Listed here are 10 films with (100) faces together with their density of states near the Fermi level and work function. The values were computed with PBE in GPAW. The structures used were those relaxed previously with PBEsol, a separate method.

```
crystal        crystal structure   film  DOS within 0.2 eV of the Fermi level (states/eV per atom)  work function (eV)
MgGaN(100)                P4/nmm  7.9 Å                                                        0.2               3.645
CaGaN(100)                P4/nmm  8.8 Å                                                        0.2               3.150
InAgSe2(100)              P4/nmm  3.9 Å                                                        0.2               4.148
OsB2(100)                   Pmmn  5.7 Å                                                        0.3               5.148
SrAu2As2(100)             P4/nmm  6.8 Å                                                        0.3               4.213
CuAuBi(100)               P4/nmm  8.4 Å                                                        0.4               4.258
CsZr2As2(100)             I4/mmm  9.1 Å                                                        0.6               3.411
BaNiS2(100)               P4/nmm  8.7 Å                                                        0.7               3.927
HfCo2Si2(100)             I4/mmm  5.5 Å                                                        1.0               4.590
TaW(100)                    Cmmm  9.6 Å                                                        1.2               3.989
```

The largest work function in the table is that of OsB2(100), at 5.148 eV, and the smallest is that of CaGaN(100), at 3.150 eV. No clear connection between the density of states near the Fermi level and the work function is apparent in these data.